For 11 point defects in crystals that contain magnesium, the maximum gap near the Fermi level and substitution energy were calculated with PBEsol in the unnamed code and collected in the table below.

| crystal | crystal structure | defect | max. gap near the Fermi level (eV) | substitution energy (eV) |
|---|---|---|---|---|
| KMgScN2 | P-4m2 | Sb-doped, cell of 40 atoms | 1.279 | 2.99 |
| MgZnSiO4 | Imma | Al-doped, cell of 56 atoms | 2.915 | 0.63 |
| MgTe | NiAs type | Se-doped, cell of 48 atoms | 0.892 | -0.62 |
| MgZnCdO3 | Cm | Li-doped, cell of 36 atoms | 1.085 | 0.99 |
| MgO | rock salt | Re-doped, cell of 54 atoms | 3.325 | 7.74 |
| Mg3ZnO4 | Pm-3m | Ga-doped, cell of 32 atoms | 1.760 | 4.17 |
| MgCu2SiSe4 | Pmn2_1 | Sb-doped, cell of 32 atoms | 0.675 | 1.93 |
| Mg2ZnO3 | P-3m1 | Sb-doped, cell of 36 atoms | 1.451 | 3.25 |
| MgAl2O4 | Cmcm | S-doped, cell of 70 atoms | 3.739 | 5.80 |
| MgPbTeSe | R3m | Bi-doped, cell of 28 atoms | 0.414 | 1.11 |
| MgMn4O6 | P-1 | Cr-doped, cell of 33 atoms | 0.389 | -0.25 |

At the two ends of the range of substitution energy stood Re-doped MgO with 7.74 eV and Se-doped MgTe with -0.62 eV. Where the maximum gap near the Fermi level was larger, the substitution energy was mostly higher too. Al-doped MgZnSiO4 and Sb-doped KMgScN2 did not fit this. The maximum gap near the Fermi level of Al-doped MgZnSiO4 was larger (2.915 eV against 1.279 eV), but its substitution energy, 0.63 eV, was lower than the 2.99 eV of Sb-doped KMgScN2. Another exception was found for Se-doped MgTe, which had a larger maximum gap near the Fermi level than Bi-doped MgPbTeSe (0.892 eV and 0.414 eV) but a substitution energy that was lower (-0.62 eV and 1.11 eV). The energies listed are for neutral defects, taking the pure elements as the source and sink of exchanged atoms.